Calculated density, band gap and mean nearest-neighbour distance for crystals of space group F-43m

For 7 crystals of space group F-43m, the density, band gap and mean nearest-neighbour distance were calculated with LAK in VASP. The results are given below.

| crystal | density (g/cm³) | band gap (eV) | mean nearest-neighbour distance (Å) |
|---|---|---|---|
| TiGeO4 | 2.190 | 4.8 | 1.765 |
| GeCO4 | 2.703 | 4.0 | 1.430 |
| HfSiO4 | 3.269 | 4.9 | 1.670 |
| Mg4SiSnO8 | 4.233 | 4.2 | 1.869 |
| KLaTiNbO6 | 5.388 | 0.0 | 2.158 |
| Mg2CdPb | 5.886 | 0.0 | 3.231 |
| BaSrHfPbO6 | 7.759 | 2.8 | 2.260 |

At 7.759 g/cm³, the density of BaSrHfPbO6 is the highest in the set. The density of TiGeO4, 2.190 g/cm³, is the lowest. There is a positive tendency: where the density is higher, the mean nearest-neighbour distance is usually larger. Compare GeCO4 and TiGeO4: the density is 2.703 g/cm³ for GeCO4 and 2.190 g/cm³ for TiGeO4, so GeCO4 has the higher density. Its mean nearest-neighbour distance is nevertheless smaller, at 1.430 Å against 1.765 Å.